Calculated band gap, electron affinity and mean nearest-neighbour distance of films with (100) faces

Calculated values of band gap, electron affinity and mean nearest-neighbour distance are tabulated for 10 films with (100) faces. The method is r2SCAN and the unnamed program.

| crystal | crystal structure | film | band gap (eV) | electron affinity (eV) | mean nearest-neighbour distance (Å) |
|---|---|---|---|---|---|
| SrBiIO2(100) | Cmcm | 11.7 Å | 2.0 | 4.20 | 2.449 |
| Mg2Zn2HgSe5(100) | I-4m2 | 4.1 Å | 2.2 | 3.57 | 2.436 |
| CuBiTeO(100) | P4/nmm | 10.0 Å | 0.2 | 3.79 | 2.359 |
| TeO2(100) | P2_12_12_1 | 6.4 Å | 3.0 | 3.72 | 1.871 |
| Sc3Al2N5(100) | C2/m | 6.9 Å | 1.9 | 2.77 | 1.984 |
| ZrO2(100) | Pca2_1 | 10.5 Å | 4.0 | 3.59 | 2.031 |
| Cd2SiSnP4(100) | I-4 | 5.8 Å | 1.1 | 3.81 | 2.361 |
| ZnCd2S3(100) | C2 | 12.0 Å | 2.2 | 4.14 | 2.384 |
| CsCSN(100) | Pnma | 4.1 Å | 4.9 | 1.12 | 1.768 |
| Sr2TaGaO6(100) | I4/m | 5.5 Å | 3.9 | 1.20 | 1.984 |

SrBiIO2(100) has the largest electron affinity in the table (4.20 eV) and CsCSN(100) the smallest (1.12 eV). There is a general tendency for the mean nearest-neighbour distance to increase with the electron affinity. Compare CuBiTeO(100) with Mg2Zn2HgSe5(100): the electron affinity is 3.79 eV and 3.57 eV respectively, so CuBiTeO(100) has the larger electron affinity, yet its mean nearest-neighbour distance is smaller (2.359 Å against 2.436 Å). CuBiTeO(100) and TeO2(100) have nearly the same electron affinity (3.79 eV and 3.72 eV) but clearly different mean nearest-neighbour distances (2.359 Å and 1.871 Å).